Here is a table of 11 crystals that contain tungsten with their longitudinal speed of sound, maximum zone-centre phonon frequency without LO shift, Poisson's ratio and Debye temperature, all calculated with PET-OMat-S in UPET.

```
crystal     structure  longitudinal speed of sound (km/s)  max. phonon at Γ, no LO shift (cm⁻¹)  Poisson's ratio  elastic Debye temperature (K)
RhRu3W2Mo2         Pm                                 5.2                                   225             0.36                          334.9
TaW2Mo           Cmm2                                 4.9                                   226             0.32                          331.8
TaW5N6             Pm                                 6.0                                   586             0.32                          466.9
WP2O8            Pnnm                                 6.3                                  1273             0.32                          447.6
TiWC           Pna2_1                                 6.0                                   716             0.32                          443.7
Ag2WSnO6          R-3                                 5.6                                   817             0.31                          419.6
Ti2TaWN2         P4mm                                 5.6                                   544             0.31                          417.4
CrRh10W            Cm                                 5.7                                   262             0.30                          414.4
MnW3             R-3m                                 5.0                                   234             0.30                          358.5
TaWMo2N2         P4mm                                 6.2                                   591             0.30                          478.8
V7WN8           P-3m1                                 9.2                                   683             0.21                          888.7
```

In most cases, a crystal whose Debye temperature is higher also has a longitudinal speed of sound that is higher. Ag2WSnO6 goes against this. Its Debye temperature is higher than that of CrRh10W (419.6 K against 414.4 K), yet its longitudinal speed of sound is lower (5.6 km/s against 5.7 km/s). Looking at the longitudinal speed of sound, the range runs from 4.9 km/s for TaW2Mo up to 9.2 km/s for V7WN8.